**Calculated shear modulus and bulk modulus across crystals of space group R-3m**

The table lists 13 crystals of space group R-3m. For each one it gives the shear modulus and bulk modulus. All values were calculated with PET-OMat-S+D3(BJ) in UPET 0.3.1.

| crystal | shear modulus (GPa) | bulk modulus (GPa) |
|---|---|---|
| Ge5SnN8 | 151.4 | 204.8 |
| Sc2Al2InN5 | 146.4 | 210.3 |
| MgZrN2 | 130.9 | 185.6 |
| GaP | 48.1 | 74.3 |
| PbBi6Se10 | 20.0 | 39.5 |
| Bi2Se3 | 19.5 | 38.5 |
| Bi2S3 | 19.1 | 35.6 |
| Bi2Se2S | 18.5 | 36.1 |
| Bi2Te3 | 17.7 | 41.3 |
| Bi3SbTe6 | 17.0 | 38.3 |
| MgCl2 | 15.6 | 26.1 |
| InBi3S6 | 14.8 | 36.1 |
| Ba2PI | 14.5 | 27.0 |

Sc2Al2InN5 has the highest bulk modulus in the table, at 210.3 GPa. MgCl2 has the lowest, at 26.1 GPa. As a rule, the bulk modulus goes up with the shear modulus. It is a tendency, not a law. Bi2S3 and Bi3SbTe6 go against the trend. The shear modulus is 19.1 GPa for Bi2S3 and 17.0 GPa for Bi3SbTe6. But the bulk modulus is 35.6 GPa for Bi2S3 and 38.3 GPa for Bi3SbTe6, so it is lower for Bi2S3.